**Results for crystals that contain vanadium: formation energy and mean nearest-neighbour distance**

We calculated formation energy and mean nearest-neighbour distance for 9 crystals that contain vanadium with PBEsol in GPAW, and the results are collected in the table below. The average atomic mass needs no calculation of this kind, since the formula fixes it.

| crystal | structure | formation energy (eV/atom) | mean atomic mass (u) | mean nearest-neighbour distance (Å) |
|---|---|---|---|---|
| Hf3V2 | P3m1 | 0.27 | 127.5 | 2.7839 |
| ZrV2 | cubic Laves | 0.04 | 64.4 | 2.7161 |
| Nb3V3Si2 | R32 | -0.42 | 61.0 | 2.5028 |
| NbVBi2O8 | I-4m2 | -2.03 | 57.5 | 1.8758 |
| V13Ni3 | P4/mmm | -0.07 | 52.4 | 2.5288 |
| ZrV2C | Cmcm | -0.36 | 51.3 | 2.2650 |
| VMoSi3Ge | Amm2 | -0.45 | 50.6 | 2.5921 |
| VSnS4 | Cmmm | -0.49 | 49.6 | 2.3778 |
| ScVSi2 | Pmc2_1 | -0.61 | 38.0 | 2.4759 |

Sorting by formation energy mostly sorts by mean nearest-neighbour distance as well: crystals with a higher formation energy generally show a larger mean nearest-neighbour distance. ZrV2C and VMoSi3Ge are a case where it does not hold. ZrV2C has -0.36 eV/atom for formation energy and VMoSi3Ge has -0.45 eV/atom, yet the mean nearest-neighbour distance of ZrV2C is smaller, at 2.2650 Å against 2.5921 Å.